# Calculated formation energy and Fermi velocity across crystals that contain lead

The values of formation energy and Fermi velocity in the table come from LDA calculations in SIESTA on 7 crystals that contain lead.

```
crystal           formation energy (eV/atom)  mean Fermi velocity (×10⁵ m/s)
GePbSeC (P3m1)                        0.3895                            8.22
GeSnPbC (R3m)                         0.8579                            4.82
VPbO2 (R-3m)                         -1.9140                            2.17
MgPbSeC (R3m)                         0.6362                            2.76
GePb (R-3m)                           0.1805                           11.00
GePbAsP (R3m)                         0.1556                            9.09
CoPb (CsCl type)                      0.6367                            2.79
```

- The formation energy reaches its maximum for GeSnPbC (0.8579 eV/atom) and its minimum for VPbO2 (-1.9140 eV/atom).
- Across the table, the formation energy gives no clear guide to the Fermi velocity.
- Splitting the table, we find a mean formation energy of 0.6279 eV/atom for the 3 crystals that contain carbon and of -0.2353 eV/atom for all others.